# Computed mean nearest-neighbour distance and formation energy for a set of crystals that contain molybdenum

Listed below are 12 crystals that contain molybdenum with their mean nearest-neighbour distance and formation energy. All values were computed with r2SCAN+rVV10 using the unnamed code.

| crystal | structure | mean nearest-neighbour distance (Å) | formation energy (eV/atom) |
|---|---|---|---|
| TiTaMo2Te8 | Pmm2 | 2.7391 | -0.3996 |
| W2Mo2Te7Se | Pm | 2.7149 | -0.2346 |
| W3MoTe4Se4 | Pm | 2.6114 | -0.3443 |
| Mo2Se3S | P-3m1 | 2.4881 | -0.8262 |
| Ti3Co7Mo3 | R3m | 2.4575 | -0.0469 |
| WMoSeS3 | Pm | 2.4239 | -0.9461 |
| NbW2MoS8 | P-6m2 | 2.4223 | -1.0716 |
| NbMo3S8 | Imm2 | 2.4134 | -1.1147 |
| TiMo3S8 | P-6m2 | 2.4086 | -1.1476 |
| WMoS4 | P-6m2 | 2.4050 | -1.0317 |
| InMoO4 | Cmmm | 1.9738 | -2.0096 |
| WMoO6 | P4/n | 1.8052 | -2.1921 |

Of all entries, TiTaMo2Te8 has the largest mean nearest-neighbour distance, at 2.7391 Å. WMoO6 has the smallest, at 1.8052 Å. A larger mean nearest-neighbour distance generally goes with a higher formation energy. TiTaMo2Te8 and Ti3Co7Mo3 depart from this. TiTaMo2Te8 has the larger mean nearest-neighbour distance (2.7391 Å against 2.4575 Å), yet its formation energy is lower (-0.3996 eV/atom against -0.0469 eV/atom). Another case concerns NbMo3S8 and WMoS4. The mean nearest-neighbour distance is larger for NbMo3S8 (2.4134 Å versus 2.4050 Å), and yet the formation energy of NbMo3S8 (-1.1147 eV/atom) is lower than that of WMoS4 (-1.0317 eV/atom). Ti3Co7Mo3 and NbW2MoS8 are close in mean nearest-neighbour distance, at 2.4575 Å and 2.4223 Å, yet well apart in formation energy, at -0.0469 eV/atom and -1.0716 eV/atom.

Some of these crystals exist only on paper. Calculations of this kind do not show which of them can be made.